## Computed band gap, density and mean nearest-neighbour distance for crystals of space group Cmmm that contain zinc

For 10 crystals of space group Cmmm that contain zinc, we calculated the band gap, density and mean nearest-neighbour distance with PBE, using GPAW. The results are collected in the table below. The mean atomic mass needs no calculation beyond the formula of each crystal.

```
crystal    band gap (eV)  mean atomic mass (u)  density (g/cm³)  mean nearest-neighbour distance (Å)
LiZn               0.000                    36             4.08                                2.636
Zr2ZnInNi          0.000                    84             7.63                                2.632
ZnHgO2             0.000                    74             7.80                                2.062
MgZnGe2O4          0.000                    37             5.19                                2.171
Mg3ZnSe4           0.441                    57             4.59                                2.707
Mg3ZnS4            1.241                    33             3.15                                2.587
MgZnSe2            1.777                    62             3.88                                2.509
MgZnBr4            2.173                    68             4.11                                2.600
Mg3ZnO4            3.200                    25             4.31                                2.124
MgZnCl4            3.298                    39             2.88                                2.458
```

- Down the group, the band gap decreases without interruption: Mg3ZnO4 3.200 eV, Mg3ZnS4 1.241 eV, Mg3ZnSe4 0.441 eV.
- On the whole, the band gap falls as the density rises.
- One departure concerns Mg3ZnO4 and Mg3ZnS4. With 4.31 g/cm³, Mg3ZnO4 has a higher density than Mg3ZnS4 with 3.15 g/cm³, but its band gap is larger: 3.200 eV compared with 1.241 eV.
- The 7 crystals that contain magnesium have a mean band gap of 1.733 eV, compared with 0.000 eV for the rest.

As usual for PBE, the calculated volumes are slightly larger than measured, and the densities correspondingly slightly lower.